Crystals that contain bismuth: formation energy and maximum atomic spin moment

What this table holds is the formation energy and maximum atomic spin moment of 9 crystals that contain bismuth. None of it is measured: every value comes from PBE calculations run in VASP 6.6.1.

\begin{tabular}{lrr}
\hline
crystal & formation energy (eV/atom) & max. spin moment of an atom (μB) \\
\hline
GdYBi2 (R-3m) & -0.92 & 6.8 \\
Rb4MnBi2 (C222\_1) & -0.12 & 4.2 \\
Mn4Bi3As (P-6m2) & 0.14 & 3.5 \\
SrCa2CrBi3 (Cmce) & -0.47 & 3.3 \\
YCr2BiO6 (R3) & -2.04 & 2.8 \\
SrCaFe2Bi4 (P4mm) & -0.18 & 2.8 \\
ZrVBi3Sb (Pnnm) & -0.07 & 1.3 \\
Sr2NiPd2Bi4 (I4/mmm) & -0.52 & 0.0 \\
Ni4SnBi12 (Im-3) & 0.01 & 0.0 \\
\hline
\end{tabular}

Sorting by maximum atomic spin moment leaves the formation energies scattered, so for this set there is no clear link between them.